# Results: bulk modulus, shear modulus and volume per atom of crystals that contain tellurium

This section reports the bulk modulus, shear modulus and volume per atom of 8 crystals that contain tellurium. The values were calculated with VASP, using PBE.

| crystal | bulk modulus (GPa) | shear modulus (GPa) | volume per atom (Å³) |
|---|---|---|---|
| Cd3Hg2Te5 (R3m) | 34.65 | 13 | 36.542 |
| SrMgTe4 (P2_1/c) | 30.72 | 12 | 34.993 |
| Ga2HgTe4 (I-4) | 24.88 | 15 | 33.685 |
| ZrWTe8 (P422) | 32.21 | 20 | 30.689 |
| Y2Te2O (P-6m2) | 58.91 | 21 | 27.919 |
| MgCd4TeS4 (I-4m2) | 49.54 | 16 | 27.243 |
| MgZn3TeS3 (Amm2) | 57.48 | 26 | 23.149 |
| HgWTeO6 (P-42_1m) | 41.31 | 19 | 15.233 |

In general, the volume per atom is smaller where the shear modulus is higher. Compare ZrWTe8 and MgCd4TeS4: the shear modulus is higher for ZrWTe8 (20 GPa against 16 GPa), whereas the volume per atom of ZrWTe8 is larger (30.689 Å³ against 27.243 Å³). This does not follow the tendency. The volumes per atom range from 15.233 Å³ for HgWTeO6 to 36.542 Å³ for Cd3Hg2Te5. Some of these crystals exist only on paper, and calculations of this kind do not indicate whether the others can be made.